**Crystals of space group P-43m that contain selenium: elastic constant C11, band gap and Poisson's ratio**

For 6 crystals of space group P-43m that contain selenium, the elastic constant C11, band gap and Poisson's ratio shown below come from calculations with r2SCAN, run in GPAW.

```
crystal   C11 (GPa)  band gap (eV)  Poisson's ratio
Mg4Se3S          66          3.404           0.3424
Zn4SeS3         105          2.439           0.3014
Zn4TeSe3         85          1.617           0.2930
ZnCd3Se4         69          1.171           0.3504
Hg4TeSe3         56          0.000           0.3723
Hg4SeS3          65          0.000           0.3904
```

As a rule, the elastic constant C11 falls as the Poisson's ratio rises in this table. Zn4SeS3 and Zn4TeSe3 go against this tendency. Zn4SeS3 has the higher Poisson's ratio (0.3014 against 0.2930), yet its elastic constant C11 is higher than that of Zn4TeSe3: 105 GPa compared with 85 GPa. For elastic constant C11, the 3 crystals that contain zinc average 86 GPa, against 62 GPa for the others. Zn4SeS3 tops the list for elastic constant C11 with 105 GPa, while Hg4TeSe3 comes last with 56 GPa.